**Minimum optical phonon frequency, transverse speed of sound and Young's modulus across crystals that contain tungsten**

Take 9 crystals that contain tungsten. Their minimum optical phonon frequency, transverse speed of sound and Young's modulus, as listed below, were obtained from PET-OMat-S calculations in UPET 0.3.1.

```
crystal          min. optical phonon at Γ (cm⁻¹)  transverse speed of sound (km/s)  Young's modulus (GPa)
Ta3WO8 (Pmmm)                              45.26                             2.859                 211.83
Nb3W2Mo2 (Fmm2)                            49.75                             2.516                 200.60
Zr2W2C3 (R3m)                              60.26                             3.073                 268.99
NbW4 (Fmmm)                                74.71                             2.608                 297.72
Ti3VWC5 (R3m)                              87.36                             4.957                 439.62
Nb3WO8 (Cmmm)                              95.26                             3.719                 240.25
TaWCN (P-6)                               123.45                             3.233                 382.67
Ta2W2CN3 (Imm2)                           135.87                             3.717                 522.61
WSiGe (I4mm)                              174.07                             3.580                 335.06
```

In the table, WSiGe has the highest minimum optical phonon frequency. That value is 174.07 cm⁻¹. At the other end sits Ta3WO8, with 45.26 cm⁻¹. The Young's modulus and the minimum optical phonon frequency tend to move together. A higher Young's modulus usually comes with a higher minimum optical phonon frequency. There can be exceptions. Compare NbW4 with Nb3WO8. The Young's modulus is 297.72 GPa for NbW4 and 240.25 GPa for Nb3WO8. The minimum optical phonon frequency is 74.71 cm⁻¹ for NbW4 and 95.26 cm⁻¹ for Nb3WO8. So here the trend breaks, since the minimum optical phonon frequency of NbW4 is lower.